### Crystals that contain nitrogen and their volume per atom, density and formation energy

The volume per atom, density and formation energy shown here for 10 crystals that contain nitrogen were obtained by calculation, with PET-OMAD-S as the method and UPET 0.3.1 as the program.

| crystal | structure | volume per atom (Å³) | density (g/cm³) | formation energy (eV/atom) |
|---|---|---|---|---|
| TaMoCN | P3m1 | 10.514 | 12.0 | -0.55 |
| NbN | P6_3/mmc | 10.617 | 8.4 | -1.16 |
| Sc4AlInBN7 | Cm | 10.777 | 4.7 | -1.21 |
| HfTaN2 | P-6m2 | 10.853 | 14.8 | -1.61 |
| YSc2InN4 | Cmme | 12.321 | 5.9 | -1.42 |
| ScGa2InN4 | P3m1 | 13.096 | 5.6 | -0.68 |
| Os2P2NCl | Pc | 13.740 | 9.9 | 0.03 |
| Al4As3N | Cmmm | 15.711 | 4.6 | -0.19 |
| AlInSn4N2 | P-6m2 | 19.338 | 6.9 | 0.27 |
| Al2In2Sb3N | R3m | 26.330 | 5.2 | 0.09 |

On the whole, crystals with a higher formation energy also have a larger volume per atom, though the pattern is not without exceptions. TaMoCN does not fit this tendency: its formation energy is higher than that of YSc2InN4 (-0.55 eV/atom against -1.42 eV/atom), yet its volume per atom is smaller (10.514 Å³ against 12.321 Å³).